We calculate the effective electron mass and mean nearest-neighbour distance of 14 crystals that contain zinc. We use r2SCAN+D3(BJ) and run the calculations in the unnamed plane-wave code. The table below shows the results. The mean atomic mass is not a calculated result. It follows from the formula alone.

| crystal | electron mass (mₑ) | mean nearest-neighbour distance (Å) | mean atomic mass (u) |
|---|---|---|---|
| Zn3Hg3TeSe3S2 (P31m) | 0.057 | 2.4652 | 102 |
| ZnCd3TeSe3 (R3m) | 0.100 | 2.5554 | 96 |
| Zn4CdTe4Se (Imm2) | 0.112 | 2.5761 | 96 |
| Zn2SeS (P-4m2) | 0.165 | 2.3606 | 60 |
| Zn3TeS2 (I-4m2) | 0.173 | 2.3931 | 65 |
| MgZnCdO3 (Cm) | 0.215 | 1.9970 | 42 |
| Zn4SiGe3N8 (P1) | 0.241 | 1.8482 | 39 |
| ScZn2Ga3O8 (R-3m) | 0.288 | 1.9830 | 37 |
| ScZnGaO4 (Imma) | 0.314 | 1.9969 | 35 |
| ZnSn3O4 (I4mm) | 0.333 | 2.0747 | 61 |
| ZnGeP2 (I-42d) | 0.354 | 2.3292 | 50 |
| SrZnSO (Cmcm) | 0.413 | 2.2263 | 50 |
| Sc2ZnO4 (spinel) | 0.479 | 2.0385 | 31 |
| ZnSi2H6 (P2_1/c) | 0.496 | 1.5892 | 14 |

As a rule, a higher mean atomic mass comes with a larger mean nearest-neighbour distance. The rule is a tendency, not a law. An exception is Zn4SiGe3N8 against Sc2ZnO4. Its mean atomic mass is higher (39 u against 31 u), yet its mean nearest-neighbour distance is smaller (1.8482 Å against 2.0385 Å). ZnSi2H6 shows the smallest mean nearest-neighbour distance, 1.5892 Å. Zn4CdTe4Se shows the largest, 2.5761 Å.